### Density, maximum zone-centre phonon frequency without LO shift and lattice parameter a for a set of crystals of the ReO3 type

This table gathers calculated values of density, maximum zone-centre phonon frequency without LO shift and lattice parameter a for 7 crystals of the ReO3 type. The calculations used MACE-MPA-0 and were run in MACE 0.3.16. The mean atomic mass is set by the formula, not by the calculations.

| crystal | density (g/cm³) | max. phonon at Γ, no LO shift (cm⁻¹) | a (Å) | mean atomic mass (u) |
|---|---|---|---|---|
| ReO3 | 7.1 | 697 | 3.791 | 58.6 |
| Li3N | 1.0 | 663 | 3.878 | 8.7 |
| Cu3N | 6.1 | 588 | 3.816 | 51.2 |
| WO3 | 6.7 | 576 | 3.861 | 58.0 |
| Na3N | 1.3 | 373 | 4.756 | 20.7 |
| Ag3P | 5.3 | 335 | 4.812 | 88.6 |
| Au3N | 12.4 | 273 | 4.321 | 151.2 |

In this set, the maximum zone-centre phonon frequency without LO shift spans 273 cm⁻¹ (Au3N) to 697 cm⁻¹ (ReO3). The maximum zone-centre phonon frequency without LO shift and the lattice parameter a broadly move in opposite directions: where the maximum zone-centre phonon frequency without LO shift is higher, the lattice parameter a is mostly smaller. An exception appears for Li3N and Cu3N, where Li3N has the higher maximum zone-centre phonon frequency without LO shift (663 cm⁻¹ against 588 cm⁻¹) but a larger lattice parameter a (3.878 Å against 3.816 Å).